The calculations used HSE06 in the unnamed code and cover 7 tungsten-doped crystals. For each, the table gives the distance to the site's neighbours and change in volume per atom.

\begin{tabular}{lrrrr}
\hline
crystal & crystal structure & defect & mean distance to neighbours (Å) & change in volume (\%) \\
\hline
CoSi2 & fluorite & W-doped, cell of 24 atoms & 2.304 & 2.1 \\
MoB2 & R-3m & W-doped, cell of 24 atoms & 2.326 & 0.1 \\
MoP & WC type & W-doped, cell of 36 atoms & 2.440 & 0.1 \\
NiSi2 & fluorite & W-doped, cell of 48 atoms & 2.444 & 1.7 \\
Au & fcc & W-doped, cell of 27 atoms & 2.872 & -0.3 \\
Ag & fcc & W-doped, cell of 27 atoms & 2.891 & -0.5 \\
ZrHfV4 & F-43m & W-doped, cell of 24 atoms & 2.962 & -1.4 \\
\hline
\end{tabular}

On the whole, the change in volume per atom and the distance to the site's neighbours move in opposite directions, with a larger change in volume per atom mostly matching a smaller distance to the site's neighbours. W-doped NiSi2 and W-doped MoB2 run against this tendency. W-doped NiSi2 has the larger change in volume per atom of the two (1.7 % against 0.1 %), yet its distance to the site's neighbours is larger (2.444 Å against 2.326 Å). The largest distance to the site's neighbours in the table belongs to W-doped ZrHfV4, at 2.962 Å, and the smallest distance to the site's neighbours to W-doped CoSi2, at 2.304 Å.